All band gap, electron affinity, surface energy and ionisation energy values in the following table come from r2SCAN+D3(BJ) calculations in the unnamed code. The table covers 11 films that contain oxygen.

| crystal | crystal structure | film | band gap (eV) | electron affinity (eV) | surface energy (J/m²) | ionisation energy (eV) |
|---|---|---|---|---|---|---|
| Sr2SnO4(110) | Cmce | 5.2 Å | 2.68 | 1.96 | 1.38 | 4.6 |
| Rh2O3(0001) | R-3c | 18.7 Å | 0.73 | 4.36 | 1.87 | 5.1 |
| HfO2(100) | P4_2/nmc | 8.9 Å | 3.76 | 1.56 | 1.95 | 5.3 |
| LaScO3(100) | Pnma | 8.6 Å | 4.06 | 1.86 | 1.48 | 5.9 |
| ZnO(110) | P4_2/mnm | 17.6 Å | 1.34 | 4.72 | 1.31 | 6.1 |
| KLaHf2O6(100) | I-42m | 11.4 Å | 4.30 | 1.89 | 1.47 | 6.2 |
| KClO3(11-20) | R3m | 14.3 Å | 5.64 | 1.05 | 0.27 | 6.7 |
| ZnGeO3(10-11) | R-3 | 4.1 Å | 2.90 | 3.87 | 1.10 | 6.8 |
| SiO2(001) | rutile | 6.7 Å | 3.31 | 3.84 | 3.32 | 7.1 |
| Mg2V2O7(110) | C2/m | 15.1 Å | 3.05 | 4.76 | 0.84 | 7.8 |
| CdSO4(100) | Pmn2_1 | 16.3 Å | 3.65 | 4.26 | 0.62 | 7.9 |

Crystals with a larger band gap mostly have a smaller electron affinity. Among the exceptions I count CdSO4(100) and Sr2SnO4(110). Here the crystal with the larger band gap, CdSO4(100) (3.65 eV against 2.68 eV), has the larger electron affinity (4.26 eV against 1.96 eV). The electron affinity ranges from 1.05 eV for KClO3(11-20) up to 4.76 eV for Mg2V2O7(110).